The table lists elastic constant C13 and lattice parameter a for 10 crystals of space group I4/m that contain carbon. All values were calculated with PET-OMat-S in UPET 0.3.1.

| crystal | C13 (GPa) | a (Å) |
|---|---|---|
| ThIn4C4 | 37 | 9.1938 |
| ThAl4C4 | 72 | 8.2762 |
| Hf5P4C | 43 | 8.1227 |
| Zr5CN4 | 112 | 7.3069 |
| Hf5CN4 | 118 | 7.2138 |
| Nb5CN4 | 128 | 7.1011 |
| Nb4C5 | 120 | 7.0692 |
| Ta4NbC4 | 138 | 7.0476 |
| Nb4CN4 | 182 | 7.0432 |
| V5CN4 | 157 | 6.5590 |

The lattice parameter a ranges from 6.5590 Å for V5CN4 to 9.1938 Å for ThIn4C4. A higher elastic constant C13 mostly goes with a smaller lattice parameter a here. Compare ThAl4C4 (elastic constant C13 72 GPa, lattice parameter an 8.2762 Å) with Hf5P4C (elastic constant C13 43 GPa, lattice parameter an 8.1227 Å). ThAl4C4 has the higher elastic constant C13, yet the larger lattice parameter a. The mean lattice parameter a is 7.0448 Å for the 5 crystals that contain nitrogen and 7.9419 Å for all others.